# Densities of crystals of three elements

For 7 crystals of three elements, the densities were calculated with r2SCAN+D4 in VASP 6.6.1, and the table gathers the results. The mean atomic mass column is read off the formula, not computed in the runs.

| crystal | mean atomic mass (u) | density (g/cm³) |
|---|---|---|
| ZnSn2N2 (P-4m2) | 66 | 6.36 |
| KCaF3 (cubic perovskite) | 27 | 2.62 |
| TaSeS (P3m1) | 97 | 7.64 |
| BaZrO3 (cubic perovskite) | 55 | 6.17 |
| Nb2PC (P6_3/mmc) | 57 | 7.01 |
| YOs2Si2 (I4/mmm) | 105 | 10.51 |
| KTaO3 (cubic perovskite) | 54 | 7.00 |

The highest density in the table belongs to YOs2Si2, at 10.51 g/cm³, and the lowest density to KCaF3, at 2.62 g/cm³. Sorting the table by density reveals a broad trend: crystals with a higher density mostly have a higher mean atomic mass too. The rule does not hold for every pair. Nb2PC has a higher density than ZnSn2N2 (7.01 g/cm³ against 6.36 g/cm³), yet a lower mean atomic mass (57 u against 66 u). Density is mean atomic mass over volume per atom. For ZnSn2N2 the volume term wins: its atoms take up 17.27 Å³ each against 13.55 Å³ for Nb2PC, which more than offsets their greater mass and makes it the less dense of the two.